The following table holds the band gap and mean nearest-neighbour distance of 9 crystals of four elements. Each value was obtained from an r2SCAN calculation in VASP.

```
crystal	structure	band gap (eV)	mean nearest-neighbour distance (Å)
K2NaAsCl6	Fm-3m	3.4	2.73
Mg5ZnCdSe7	Imm2	0.8	2.71
ZnCd2HgS4	Cm	1.2	2.43
Pt2WSnS8	C2/m	0.0	2.42
Zr3HfTiN5	Cm	0.0	2.22
ZrTi2CN2	P3m1	0.0	2.17
Hf2Ti6CN3	C2/m	0.0	2.11
SrHfAl2O6	P4/mmm	2.6	1.97
LiAl2AgO4	P-6m2	2.5	1.88
```

The mean nearest-neighbour distance does not follow the band gap in any evident way. Among these crystals, K2NaAsCl6 reaches the largest mean nearest-neighbour distance. The crystal with the smallest mean nearest-neighbour distance is LiAl2AgO4.